The following table holds results for 9 crystals that contain potassium, namely their band gaps. These were computed with PBE in Quantum ESPRESSO. Unlike the other columns, the mean atomic mass needs no calculation, since it is fixed by the formula alone.

\begin{tabular}{lrr}
\hline
crystal & mean atomic mass (u) & band gap (eV) \\
\hline
CsKTl2F6 (F-43m) & 69 & 1.95 \\
K2MgGeO4 (F-43m) & 30 & 2.47 \\
KLaWO4 (I4mm) & 61 & 0.00 \\
K4AgAuBi2 (C2/m) & 110 & 0.80 \\
RbK3Te4Se (R3m) & 88 & 0.96 \\
KScO2 (R-3m) & 29 & 3.67 \\
KHgSb (P6\_3/mmc) & 120 & 0.00 \\
KAs2HO6 (P2\_1/c) & 29 & 2.74 \\
KSrAl7Ge (P4mm) & 39 & 0.00 \\
\hline
\end{tabular}

Across most of the table, the crystals with a larger band gap are the ones with a lower mean atomic mass. One exception is RbK3Te4Se compared with KSrAl7Ge: its band gap is larger, 0.96 eV against 0.00 eV, but its mean atomic mass of 88 u is higher than the 39 u of KSrAl7Ge. Taken together, the 4 crystals in the table that contain oxygen have a mean band gap of 2.22 eV. For the other crystals, the mean is 0.74 eV. With PBE, calculated band gaps tend to be smaller than the measured values.